The values in the table were obtained from PBE calculations in VASP 6.6.1 and cover the density and volume per atom of 14 crystals of two elements. The mean atomic mass was taken from the chemical formula and was not calculated.

| crystal | density (g/cm³) | volume per atom (Å³) | mean atomic mass (u) |
|---|---|---|---|
| Ge2As (antifluorite) | 5.357 | 22.75 | 73 |
| Co2W (P-62m) | 13.488 | 12.38 | 101 |
| Ca2Se (I-4m2) | 2.211 | 39.84 | 53 |
| OsGe3 (Im-3m) | 9.540 | 17.76 | 102 |
| AlAs4 (P-43m) | 4.788 | 22.66 | 65 |
| Ba7O (Fm-3m) | 3.874 | 52.36 | 122 |
| GaGe (R-3m) | 6.006 | 19.68 | 71 |
| Y2N (Pn-3m) | 4.393 | 24.17 | 64 |
| CsMg3 (Cu3Au type) | 2.237 | 38.20 | 51 |
| Al4Cl (Cmmm) | 2.104 | 22.63 | 29 |
| Na3Be (I4/mmm) | 1.259 | 25.71 | 19 |
| OsSi3 (Fm-3m) | 8.342 | 13.66 | 69 |
| MoN2 (CdI2 type) | 5.045 | 13.60 | 41 |
| Al6Ir (Im-3m) | 3.263 | 25.74 | 51 |

In this set, the density was highest for Co2W, with 13.488 g/cm³, and lowest for Na3Be, with 1.259 g/cm³. Crystals with a larger volume per atom mostly had a lower density. Comparing Ba7O with Al4Cl went against the tendency: the volume per atom of Ba7O was larger (52.36 Å³ against 22.63 Å³), yet its density was higher (3.874 g/cm³ against 2.104 g/cm³). Although Ba7O had the larger volume per atom, it was the denser of the two because its atoms were heavier on average, at 122 u against 29 u for Al4Cl.

Volumes calculated with PBE are usually slightly larger than measured, so the densities reported here were likely slightly low.